**On the band gap, bulk modulus and volume per atom of crystals that contain magnesium**

The table below lists the band gap, bulk modulus and volume per atom of 7 crystals that contain magnesium. All values were calculated with PBE in the unnamed plane-wave code.

```
crystal	structure	band gap (eV)	bulk modulus (GPa)	volume per atom (Å³)
MgZn3Se4	Pm-3m	0.0	67	19.760
Mg3Sn	P6_3/mmc	0.0	41	22.820
MgAl7	P-6m2	0.0	67	17.268
MgGeO3	C2/m	2.7	115	11.306
MgTe	wurtzite	2.4	34	34.485
BaMg4Si3	P4/mmm	0.0	52	22.971
MgGa2O4	R3m	2.4	162	10.664
```

The volume per atom ranges from 10.664 Å³ for MgGa2O4 to 34.485 Å³ for MgTe. Crystals with a higher bulk modulus tend to have a smaller volume per atom. One exception is BaMg4Si3. Its bulk modulus of 52 GPa exceeds the 41 GPa of Mg3Sn, but its volume per atom (22.971 Å³) is larger than that of Mg3Sn (22.820 Å³).